# Electron affinity and ionisation energy computed for a set of films with (001) faces

The values of electron affinity and ionisation energy shown here for 11 films with (001) faces were obtained from calculations with r2SCAN, run in GPAW 26.7.0.

```
crystal         crystal structure             film  electron affinity (eV)  ionisation energy (eV)
NaBF4(001)                   Cmcm           10.4 Å                    0.89                   9.741
TiO2(001)                    Pbcn            4.9 Å                    4.41                   7.258
SiO2(001)                    C2/c           13.7 Å                    4.27                   7.035
CsI3(001)                    Pnma           10.1 Å                    4.07                   6.195
Ta2CoO6(001)             P4_2/mnm           18.0 Å                    4.82                   5.993
MgH2(001)                  rutile           13.5 Å                    1.64                   5.624
SiSn(001)                    Pmma  6.1 Å, H-capped                    3.94                   5.198
Cd3Se2S(001)                 Immm           11.8 Å                    5.06                   5.177
Na4ZnCdS4(001)               I222           21.8 Å                    2.36                   5.045
PdAs2(001)                   Pa-3            6.0 Å                    4.89                   5.027
C(001)                       Ia-3  6.7 Å, H-capped                    0.64                   3.679
```

The highest ionisation energy in the table belongs to NaBF4(001) (9.741 eV), the lowest to C(001) (3.679 eV). Within this set, there is no evident tendency linking electron affinity with ionisation energy.